## Crystals of four elements and their mean nearest-neighbour distance and band gap

We ran r2SCAN calculations in the unnamed plane-wave code for 19 crystals of four elements. The table shows the resulting mean nearest-neighbour distance and band gap. The mean atomic mass does not come from the calculations. You can get it from the formula alone.

| crystal | mean nearest-neighbour distance (Å) | band gap (eV) | mean atomic mass (u) |
|---|---|---|---|
| Si4GeSn2C5 (Cm) | 1.963 | 0.2 | 40.2 |
| MnCoNiW (Fmmm) | 2.437 | 0.0 | 89.1 |
| SrCaHf2O6 (P4/mmm) | 2.219 | 4.3 | 58.1 |
| AlGaAs2N4 (P3m1) | 1.911 | 0.2 | 37.8 |
| Zr2Ti2Al3Ga (P2/m) | 2.899 | 0.0 | 53.6 |
| CaZnGeSe3 (P-6) | 2.656 | 0.0 | 69.2 |
| Ba2Sr2CaO5 (Cm) | 2.502 | 2.9 | 57.0 |
| Sr2HfSiO6 (Fm-3m) | 2.018 | 4.9 | 47.8 |
| Cs2GePbCl6 (Fm-3m) | 2.900 | 1.7 | 75.8 |
| Zn3GaInO6 (R3m) | 1.971 | 1.6 | 43.3 |
| ZrSiGe2O8 (Imm2) | 1.854 | 3.0 | 32.7 |
| Pd2PtRuSi8 (Pmm2) | 2.441 | 0.0 | 61.1 |
| LaScTa2Se8 (Cm) | 2.528 | 0.8 | 98.1 |
| Ba2AlSbO6 (P4/mmm) | 2.128 | 1.0 | 51.9 |
| Al2GaB3P6 (P3m1) | 2.100 | 0.7 | 28.5 |
| TaVCN (Cm) | 2.138 | 0.0 | 64.5 |
| La4MgIn3Ag8 (Pm-3m) | 3.108 | 0.0 | 111.7 |
| ZnCo6GeC2 (P4/mmm) | 1.989 | 0.0 | 51.6 |
| Ti4Al2CN (P-3m1) | 2.276 | 0.0 | 33.9 |

The mean nearest-neighbour distance is largest for La4MgIn3Ag8 (3.108 Å) and smallest for ZrSiGe2O8 (1.854 Å). As a rule, a larger mean nearest-neighbour distance comes with a higher mean atomic mass. There may be exceptions.

Take Zr2Ti2Al3Ga and MnCoNiW. The mean nearest-neighbour distance of Zr2Ti2Al3Ga is larger (2.899 Å vs. 2.437 Å), but its mean atomic mass is lower (53.6 u vs. 89.1 u). This goes against the trend. The mean nearest-neighbour distance of Ba2Sr2CaO5 is 2.502 Å. That of LaScTa2Se8 is 2.528 Å, almost the same. Still, their mean atomic mass values differ clearly: 57.0 u and 98.1 u.